Crystals of three elements: formation energy and net spin moment per atom

The table below lists the formation energy and net spin moment per atom of 7 crystals of three elements, all calculated with LDA in VASP.

| crystal | formation energy (eV/atom) | net moment per atom (μB) |
|---|---|---|
| Mn4Ni3Pd (Im-3m) | 0.211 | 0.0 |
| Co7W3Mo3 (R3m) | -0.124 | 0.0 |
| TiNbO4 (P-4m2) | -3.112 | 0.1 |
| SrMg4Ti (P-6m2) | 0.197 | 0.2 |
| CoAg2Sn (Heusler) | 0.325 | 0.3 |
| Mn3FeCo12 (P4/mmm) | -0.012 | 0.5 |
| Fe3NiC (Pm-3m) | 0.075 | 1.2 |

For these crystals, knowing the formation energy doesn't tell you much about the net spin moment per atom. The highest formation energy in the table belongs to CoAg2Sn (0.325 eV/atom). The lowest belongs to TiNbO4 (-3.112 eV/atom).